Calculated minimum direct gap and volume per atom for crystals that contain oxygen

The table lists 6 crystals that contain oxygen together with their minimum direct gap and volume per atom. All values were calculated with ωB97X in VASP.

| crystal | minimum direct gap (eV) | volume per atom (Å³) |
|---|---|---|
| Rb2O (rutile) | 5.703 | 30.277 |
| InAgO2 (R-3m) | 7.397 | 14.996 |
| KInO2 (R-3m) | 6.804 | 16.897 |
| Li2O (rutile) | 10.029 | 9.502 |
| Na2O (rutile) | 7.010 | 16.690 |
| K2O (rutile) | 6.207 | 25.920 |

For these crystals, minimum direct gap and volume per atom rank in exactly opposite ways. Not one crystal breaks the reversed order.